For this table we took 8 crystals that contain tellurium and ran PBE+D3(BJ) calculations in VASP 6.6.1 to get their volume per atom, density and formation energy. Unlike the other columns, the mean atomic mass needed no calculation, since the formula fixed it.

| crystal | structure | volume per atom (Å³) | density (g/cm³) | formation energy (eV/atom) | mean atomic mass (u) |
|---|---|---|---|---|---|
| Zr2TeSe3 | Cm | 25.5 | 5.928 | −1.2225 | 91 |
| ZnPbTe2 | P-6m2 | 36.3 | 6.037 | −0.1051 | 132 |
| Mo4Te2SeS5 | Pm | 19.3 | 6.309 | −0.7526 | 73 |
| Zr2HfTiTe8 | P2/m | 27.6 | 7.167 | −0.8139 | 119 |
| Ag2TeO3 | Pma2 | 14.8 | 7.311 | −0.5261 | 65 |
| ZrHfVTe6 | P3m1 | 26.8 | 7.484 | −0.6478 | 121 |
| Hf2TeSe3 | Cm | 25.5 | 7.833 | −1.1993 | 120 |
| PdPtTe2Se2 | Pm | 21.6 | 9.142 | −0.3568 | 119 |

Crystals whose mean atomic mass was higher usually had a volume per atom that was larger as well, with some exceptions. One exception was Hf2TeSe3 against Zr2HfTiTe8. Hf2TeSe3 had the higher mean atomic mass (120 u against 119 u), yet its volume per atom was smaller, 25.5 Å³ against 27.6 Å³. Of all the crystals, ZnPbTe2 had the largest volume per atom, 36.3 Å³, and Ag2TeO3 had the smallest volume per atom, 14.8 Å³. Calculations like these did not tell us whether all of these crystals can be made, and some of them exist only on paper.